This table covers 9 crystals that contain boron. Their elastic constant C33, Poisson's ratio and band gap were obtained from calculations with PBEsol in the unnamed plane-wave code.

\begin{tabular}{lrrr}
\hline
crystal & C33 (GPa) & Poisson's ratio & band gap (eV) \\
\hline
LiBS2 (I-42d) & 83 & 0.28 & 2.2 \\
LiPbBO4 (I-4) & 93 & 0.31 & 1.4 \\
AlAg2BS4 (I-4) & 107 & 0.38 & 2.0 \\
Al3InBAs5 (R3m) & 159 & 0.29 & 0.0 \\
GaB2SbAs2 (P3m1) & 233 & 0.21 & 0.3 \\
LuB2C2 (P4/mbm) & 246 & 0.22 & 0.0 \\
Fe6Si2B (P-62m) & 260 & 0.30 & 0.0 \\
Al2GaB3P6 (P3m1) & 307 & 0.23 & 0.2 \\
WB2 (P6\_3/mmc) & 714 & 0.22 & 0.0 \\
\hline
\end{tabular}

In most pairs of crystals, the one whose elastic constant C33 is higher has the smaller band gap. Take Al2GaB3P6 and Al3InBAs5. The elastic constant C33 of Al2GaB3P6 is higher, 307 GPa against 159 GPa, but its band gap, 0.2 eV, is larger than that of Al3InBAs5, 0.0 eV.